Calculated densities of states near the Fermi level for crystals with the rock-salt structure

The numbers below are calculated, not measured: densities of states near the Fermi level for 7 crystals with the rock-salt structure, obtained with PBEsol in FLEUR. The crystal structures were relaxed beforehand with r2SCAN, not with the method used for these values. The mean atomic mass column needs no calculation at all, since the formula fixes it.

| crystal | DOS within 0.2 eV of the Fermi level (states/eV per atom) | mean atomic mass (u) |
|---|---|---|
| InN | 0.025 | 64 |
| YSb | 0.147 | 105 |
| CoO | 1.936 | 37 |
| ZnSe | 0.361 | 72 |
| GeC | 0.424 | 42 |
| ZrN | 0.337 | 53 |
| HfN | 0.301 | 96 |

If you sort by density of states near the Fermi level, CoO comes out on top with 1.936 states/eV per atom and InN at the bottom with 0.025 states/eV per atom. As a rough rule, crystals with a higher mean atomic mass here tend to have a lower density of states near the Fermi level, though not in every case. For HfN and InN, the mean atomic mass is 96 u and 64 u, and the density of states near the Fermi level is 0.301 states/eV per atom and 0.025 states/eV per atom. Here the crystal with the higher mean atomic mass has the higher density of states near the Fermi level, against the tendency.